This table lists 9 films that contain gallium with their band gap and electron affinity. All values were calculated with PBE in GPAW 26.7.0.

```
crystal           crystal structure    film  band gap (eV)  electron affinity (eV)
GaCuSe2(110)                  I-42d   4.0 Å            1.8                    3.77
GaIn2As2P(100)                 Imm2   4.2 Å            1.7                    3.44
AlGaInSb3(11-20)               P3m1   4.5 Å            1.2                    3.77
CaGa2As2(11-20)                R-3m   4.0 Å            1.0                    3.03
GaAlAs2(100)                     C2  14.2 Å            0.9                    4.23
GaInAs2(010)                     Cm  10.5 Å            0.7                    4.16
Al2GaSb3(010)                  Imm2  13.2 Å            0.6                    4.15
Al3GaAs3P(010)                   Cm   6.0 Å            0.4                    4.88
GaAlN2(10-10)                  R-3m   3.4 Å            0.2                    4.94
```

Sorting by electron affinity brings out a trend: the band gap is mostly smaller where the electron affinity is larger, even if not in every case. Against this tendency, GaCuSe2(110) has a larger electron affinity than CaGa2As2(11-20) (3.77 eV against 3.03 eV) but a larger band gap (1.8 eV against 1.0 eV). In the comparison of GaAlAs2(100) with Al2GaSb3(010), the tendency breaks down as well. The electron affinity is larger for GaAlAs2(100) (4.23 eV) than for Al2GaSb3(010) (4.15 eV), but the band gap of GaAlAs2(100), 0.9 eV, is larger than the 0.6 eV found for Al2GaSb3(010). The largest band gap in the table belongs to GaCuSe2(110), at 1.8 eV, and the smallest to GaAlN2(10-10), at 0.2 eV. For the crystals that contain aluminium, 5 in number, the mean band gap is 0.7 eV. The rest come to 1.3 eV.